## Comparison of crystals of space group P-6m2 by maximum zone-centre phonon frequency without LO shift and volume per atom

The table below lists the maximum zone-centre phonon frequency without LO shift and volume per atom of 12 crystals of space group P-6m2. All values were calculated with PBEsol in VASP.

\begin{tabular}{lrr}
\hline
crystal & max. phonon at Γ, no LO shift (cm⁻¹) & volume per atom (Å³) \\
\hline
Na2AlBC2 & 949 & 12.476 \\
RbCdHCO3 & 1435 & 14.210 \\
YGaN2 & 618 & 14.273 \\
Zn3Au & 216 & 14.986 \\
Cu3AsP & 410 & 16.792 \\
Al3Cd & 306 & 17.620 \\
Ag3Br2Cl & 165 & 22.335 \\
Zn2BrCl3 & 300 & 24.407 \\
BaNaAs & 237 & 30.186 \\
Ca2AsBr & 212 & 32.174 \\
In3Br2Cl & 146 & 32.531 \\
Cs2YAsSe & 223 & 42.609 \\
\hline
\end{tabular}

As a rough rule in this set, the higher the maximum zone-centre phonon frequency without LO shift, the smaller the volume per atom, with some pairs breaking the pattern. There are exceptions, Zn2BrCl3 among them. Its maximum zone-centre phonon frequency without LO shift (300 cm⁻¹) is higher than that of Zn3Au (216 cm⁻¹), while its volume per atom (24.407 Å³) is larger than that of Zn3Au (14.986 Å³). Not every crystal here has been made, and these calculations cannot tell which ones can be. Some exist only on paper.